**Calculated median optical transition energy, band gap and formation energy for crystals of two elements**

Calculations with PBEsol in VASP 6.6.1 were carried out for 10 crystals of two elements, and the resulting median optical transition energy, band gap and formation energy are tabulated below.

| crystal | median optical transition energy (eV) | band gap (eV) | formation energy (eV/atom) |
|---|---|---|---|
| BeO (P4_2/mnm) | 13.693 | 7.05 | -2.8264 |
| CaF2 (fluorite) | 12.092 | 7.20 | -3.9667 |
| GeO2 (Pbca) | 9.953 | 1.98 | -1.7310 |
| GaN (zinc blende) | 7.371 | 1.73 | -0.6212 |
| ZnS (P6_3mc) | 6.157 | 2.12 | -0.8141 |
| TeO2 (P4_12_12) | 5.526 | 2.82 | -1.1194 |
| MgSe (rock salt) | 5.418 | 1.77 | -1.2650 |
| TiO2 (I4_1/amd) | 5.195 | 2.06 | -3.1645 |
| In3Os (P4_2/mnm) | 2.765 | 0.37 | 0.0202 |
| PbSe (rock salt) | 2.368 | 0.17 | -0.5406 |

Crystals with a larger band gap tend to have a higher median optical transition energy as well. This does not hold for TeO2 and GeO2. The band gap of TeO2 is larger, 2.82 eV against 1.98 eV, while its median optical transition energy is lower, 5.526 eV against 9.953 eV. BeO has the highest median optical transition energy of the table, 13.693 eV, and PbSe the lowest, 2.368 eV.